The table holds 12 sheets that contain antimony. It lists their mean nearest-neighbour distance, minimum direct gap and layer spacing. VASP was used to compute these with rev-vdW-DF2.

| crystal | form | mean nearest-neighbour distance (Å) | minimum direct gap (eV) | layer spacing (Å) |
|---|---|---|---|---|
| SnBiSbTe4 | turned 180°, Te over Sb | 3.10 | 0.5 | 14.159 |
| SnSb2Te4 | turned 180°, Te over Te | 3.07 | 0.7 | 15.063 |
| BiSb5Te9 | 2 layers | 3.05 | 0.4 | 10.208 |
| Bi2Sb2Te5S | 2 layers | 2.99 | 0.5 | 10.185 |
| GeSb2Te4 | 2 layers | 2.99 | 0.4 | 13.902 |
| Sb4Te3Se3 | 2 layers | 2.91 | 0.4 | 9.899 |
| BiSbSe3 | 2 layers | 2.88 | 0.4 | 9.585 |
| SnBiSbS4 | turned 180°, S over a deeper S | 2.78 | 0.6 | 12.690 |
| CoSbS3 | 2 layers | 2.32 | 0.2 | 6.079 |
| BSb | parallel, Sb over B | 2.23 | 0.4 | 3.091 |
| LiSbO2 | 3 layers | 1.99 | 1.8 | 4.285 |
| Ge3Sb2O9 | 2 layers | 1.79 | 3.5 | 4.806 |

Crystals with a larger mean nearest-neighbour distance mostly have a larger layer spacing as well. This is a tendency, not a strict rule. Bi2Sb2Te5S and SnBiSbS4 go against this tendency. Bi2Sb2Te5S has the larger mean nearest-neighbour distance, 2.99 Å against 2.78 Å. Yet its layer spacing is smaller, 10.185 Å against 12.690 Å.

Split the table by whether the crystals contain tin. The 3 that do have a mean layer spacing of 13.971 Å. The rest have 8.004 Å. Of all crystals here, SnSb2Te4 has the largest layer spacing. Its value is 15.063 Å. The smallest layer spacing is that of BSb, at 3.091 Å.